### Table of work function and density of states near the Fermi level for films with (100) faces

Scope: 14 films with (100) faces. Quantities: work function and density of states near the Fermi level. Method: r2SCAN, run in the unnamed code. Before these calculations, all structures had been relaxed with PBEsol.

```
crystal         crystal structure    film  work function (eV)  DOS within 0.2 eV of the Fermi level (states/eV per atom)
LiSc(100)                  P4/nmm   6.4 Å                2.94                                                       1.03
Zr2Ga(100)                 I4/mcm   6.6 Å                3.17                                                       1.16
ZrAl3(100)                 I4/mmm   4.0 Å                3.96                                                       0.59
TaNb3N4(100)                 Imm2   4.4 Å                4.08                                                       0.62
Mn2Fe2Co(100)                C2/m  11.5 Å                4.08                                                       0.80
Hf2SiC(100)                Pmn2_1   6.4 Å                4.11                                                       0.32
Ti2Si3Ge(100)                  C2   4.2 Å                4.27                                                       0.52
NiPdGe2(100)               Pmn2_1   5.2 Å                4.46                                                       0.41
ZrTa4C5(100)                 C2/m   4.6 Å                4.51                                                       0.50
NiPdSiGe(100)              Pmn2_1   6.8 Å                4.63                                                       0.41
CuAu5Sn6(100)                C2/m  19.8 Å                4.67                                                       0.37
Ga3Ir(100)               P4_2/mnm   9.7 Å                4.80                                                       0.37
Pd4S(100)                 P-42_1c  10.2 Å                4.80                                                       0.76
Rb2AgPdF6(100)             I4/mmm   9.2 Å                5.38                                                       0.33
```

The density of states near the Fermi level is highest for Zr2Ga(100), at 1.16 states/eV per atom, and lowest for Hf2SiC(100), at 0.32 states/eV per atom. As a rule, the work function is smaller for the crystals whose density of states near the Fermi level is higher. The tendency does not hold for Pd4S(100) and Hf2SiC(100). Although Pd4S(100) has the higher density of states near the Fermi level, 0.76 states/eV per atom against 0.32 states/eV per atom, its work function of 4.80 eV is larger than the 4.11 eV of Hf2SiC(100).